## Mean nearest-neighbour distance and density of crystals that contain indium

Values of mean nearest-neighbour distance and density for 9 crystals that contain indium. They were calculated in CP2K with LDA.

```
crystal,mean nearest-neighbour distance (Å),density (g/cm³)
InSb (Cmcm),2.96,7.36
In4Te2SeS (Fmm2),2.81,6.18
AlIn3Sb4 (P3m1),2.74,5.51
Ga2InSb2As (Cm),2.55,5.72
AlIn3P4 (I-43m),2.52,5.43
Al2InSbAs2 (Imm2),2.50,4.73
In2CuAgSe4 (I-4),2.46,5.93
GaIn3N4 (Pm),2.04,6.88
Ga3InN4 (P3m1),1.95,6.47
```

The mean nearest-neighbour distance of InSb is 2.96 Å, the largest here. The mean nearest-neighbour distance of Ga3InN4 is 1.95 Å, the smallest here. The density does not follow the mean nearest-neighbour distance in any clear way in these data. Compare Al2InSbAs2 with In2CuAgSe4. Mean nearest-neighbour distance: 2.50 Å and 2.46 Å, nearly the same. Density: 4.73 g/cm³ and 5.93 g/cm³, clearly different.